Calculation results for films with (11-20) faces, ionisation energy, band gap, surface energy and electron affinity

VASP was used with PBE to calculate the ionisation energy, band gap, surface energy and electron affinity of 9 films with (11-20) faces. The table gives the results.

```
crystal,crystal structure,film,ionisation energy (eV),band gap (eV),surface energy (J/m²),electron affinity (eV)
Al4GaSb2As3(11-20),R3m,6.3 Å,5.085,0.2,0.6,4.868
InAlN2(11-20),R3m,10.0 Å,5.158,0.8,1.3,4.338
Ga2InBiAs2(11-20),P3m1,4.3 Å,4.947,1.2,0.2,3.736
ZnCdTe2(11-20),P3m1,6.7 Å,5.471,1.9,0.2,3.598
Zn3CdSe2S2(11-20),P3m1,4.0 Å,6.005,2.5,0.2,3.500
TiSiC2(11-20),P6_3mc,6.4 Å,4.154,0.7,1.8,3.446
MgSiN2(11-20),P3m1,7.8 Å,4.788,1.7,0.9,3.125
BaAl2P2(11-20),P6_3/mmc,7.9 Å,3.228,0.5,0.6,2.696
MgBe3O4(11-20),P3m1,5.7 Å,6.170,4.1,0.6,2.100
```

The ionisation energy is highest for MgBe3O4(11-20) and lowest for BaAl2P2(11-20). The values are 6.170 eV and 3.228 eV. The band gap tends to follow the ionisation energy. It is mostly larger where the ionisation energy is higher. Al4GaSb2As3(11-20) and TiSiC2(11-20) break the tendency. With 5.085 eV, the ionisation energy of Al4GaSb2As3(11-20) is higher than the 4.154 eV of TiSiC2(11-20). Its band gap, 0.2 eV, is smaller than the 0.7 eV of TiSiC2(11-20). InAlN2(11-20) and MgSiN2(11-20) form another exception. InAlN2(11-20) has the higher ionisation energy, 5.158 eV against 4.788 eV. Its band gap is nonetheless smaller, 0.8 eV against 1.7 eV.